Calculated values of ionisation energy and electron affinity for films with (11-20) faces

In the table that follows, 15 films with (11-20) faces are listed together with their ionisation energy and electron affinity. These values were not measured but calculated, with LDA in CP2K. Before these calculations, the structures had been relaxed with a different method, PBEsol.

```
crystal,crystal structure,film,ionisation energy (eV),electron affinity (eV)
GaAlN2(11-20),R-3m,7.3 Å,4.8,4.7
AlInP2(11-20),P3m1,10.0 Å,5.6,4.2
Na6BiSb(11-20),P-6m2,5.4 Å,3.2,2.7
Sn2TeSe(11-20),R-3m,4.3 Å,5.0,4.0
MgZn3O4(11-20),R3m,4.8 Å,6.1,4.3
InBP2(11-20),R3m,5.4 Å,4.5,4.3
ScGaN2(11-20),R-3m,9.3 Å,4.4,3.2
GaInSb2(11-20),R3m,8.9 Å,4.7,4.1
GaIn2As2P(11-20),P3m1,8.3 Å,5.1,4.1
AlGa2SbAs2(11-20),P3m1,6.2 Å,5.1,5.0
Ga5As4P(11-20),R3m,7.9 Å,5.1,4.1
AlIn2Sb2As(11-20),P3m1,11.1 Å,4.9,4.2
CdTe(11-20),wurtzite,9.2 Å,5.5,3.8
MgCd2AsP(11-20),P3m1,8.4 Å,4.7,4.6
VGaC2(11-20),P6_3mc,6.6 Å,4.8,4.4
```

Among the crystals of the table, AlGa2SbAs2(11-20) had the largest electron affinity, at 5.0 eV, and Na6BiSb(11-20) the smallest, at 2.7 eV. The ionisation energy and the electron affinity did not show any clear connection here.